The values below were calculated, not measured. They cover density of states near the Fermi level, degree of spin polarisation near the Fermi level and Fermi velocity for 8 crystals of two elements and were obtained with LDA in SIESTA. Relaxation of the structures had been done with PBEsol, ahead of the calculations listed here.

```
crystal,DOS within 0.2 eV of the Fermi level (states/eV per atom),degree of spin polarisation (%),mean Fermi velocity (×10⁵ m/s)
Ni3Au (Imm2),1.71,75.30,1.72
MnAs (NiAs type),0.78,19.16,3.18
Fe2Si (I4/mmm),0.78,31.18,2.82
NiAg (P4/mmm),1.50,56.37,2.40
MnO (rock salt),0.56,25.49,4.39
MnFe2 (Fmmm),1.21,40.08,3.05
FeSe (NiAs type),1.10,39.45,2.60
CrTe (NiAs type),0.73,36.68,3.60
```

The degree of spin polarisation near the Fermi level ranged from 19.16 % for MnAs to 75.30 % for Ni3Au. On the whole, a higher density of states near the Fermi level went with a higher degree of spin polarisation near the Fermi level in this table. The comparison of MnAs with CrTe ran the other way. With 0.78 states/eV per atom against 0.73 states/eV per atom, MnAs had the higher density of states near the Fermi level, yet its degree of spin polarisation near the Fermi level of 19.16 % was lower than the 36.68 % of CrTe. Averaged over the 3 crystals that contain manganese, the degree of spin polarisation near the Fermi level was 28.24 %. For the rest it was 47.80 %.